# Crystals that contain oxygen and their calculated band gaps

We consider 16 crystals that contain oxygen. Their band gaps, given in the table, are results of HSE06 calculations carried out in VASP. The structures on which these results rest had been relaxed with r2SCAN beforehand. The mean atomic mass requires no calculation of the kind described above, since it is fixed by the formula.

| crystal | band gap (eV) | mean atomic mass (u) |
|---|---|---|
| MgTiO3 (R-3) | 5.2 | 24 |
| ScAsO4 (I4_1/amd) | 5.8 | 31 |
| CaCo2O4 (Pnma) | 3.5 | 32 |
| SrCaTiSnO6 (Pmmm) | 4.4 | 39 |
| Ba2SrCaTi4O12 (I4mm) | 3.3 | 39 |
| Rb2NbVO6 (Fm-3m) | 1.6 | 41 |
| BaSrNbAlO6 (F-43m) | 4.5 | 44 |
| La2ScAlO6 (C2/m) | 5.5 | 45 |
| Sr3Cu2O5 (Immm) | 0.0 | 47 |
| Ti2GePbO6 (P4mm) | 2.5 | 47 |
| ZnIn2SnO6 (P-6m2) | 0.2 | 51 |
| GaCd2AgO4 (I-4) | 1.1 | 58 |
| Sr2WO4 (I4/mmm) | 0.0 | 60 |
| W2S5O (I4/mmm) | 0.0 | 68 |
| TaO2 (I4_1/amd) | 0.0 | 71 |
| YTeO (Cmce) | 0.0 | 78 |

- The mean band gap is 3.9 eV among the 4 crystals that contain titanium and 1.9 eV among the rest.
- A general tendency may be observed here: the larger the band gap, the lower, as a rule, the mean atomic mass.
- One exception is La2ScAlO6. Its band gap of 5.5 eV exceeds the 3.5 eV of CaCo2O4, while its mean atomic mass, at 45 u, is higher than that of CaCo2O4, at 32 u.
- BaSrNbAlO6 and Ba2SrCaTi4O12 provide another counterexample. With 4.5 eV against 3.3 eV, BaSrNbAlO6 has the larger band gap of the two, but its mean atomic mass, 44 u, is higher than the value of 39 u for Ba2SrCaTi4O12.

It should be borne in mind that calculations of this kind do not show whether all of these crystals can be made. Some of them exist only on paper.